The table below lists the formation energy and mean nearest-neighbour distance of 16 crystals of space group P4/mmm that contain platinum, all calculated with SevenNet-l3i5 in SevenNet.

```
crystal,formation energy (eV/atom),mean nearest-neighbour distance (Å)
MnPt,-0.39,2.7216
MnNi6Pt,-0.07,2.4914
Ti2CuPt,-0.50,2.6855
NiPtRu2,0.11,2.6614
Ga2Pt,-0.40,2.6306
Ga2FePt,-0.31,2.5505
Fe7Pd6Pt,-0.13,2.6636
Ni3PtSi8,-0.39,2.3626
Fe2Ni5Pt,-0.10,2.5082
Na2ZnPt,-0.04,2.5188
FePd6Pt,-0.01,2.7277
InPt5Si,-0.55,2.5735
Fe3Pt2,-0.22,2.6065
FeNiPt2,-0.03,2.6714
CdPt,-0.33,2.8868
Nb2CuPt,-0.21,2.6415
```

Of the crystals listed, NiPtRu2 has the highest formation energy (0.11 eV/atom), while the lowest formation energy belongs to InPt5Si (−0.55 eV/atom). Comparing the mean nearest-neighbour distance with the formation energy across the table reveals no clear trend. For NiPtRu2 and Nb2CuPt, the mean nearest-neighbour distance takes almost the same value (2.6614 Å and 2.6415 Å), whereas the formation energy clearly does not (0.11 eV/atom and −0.21 eV/atom).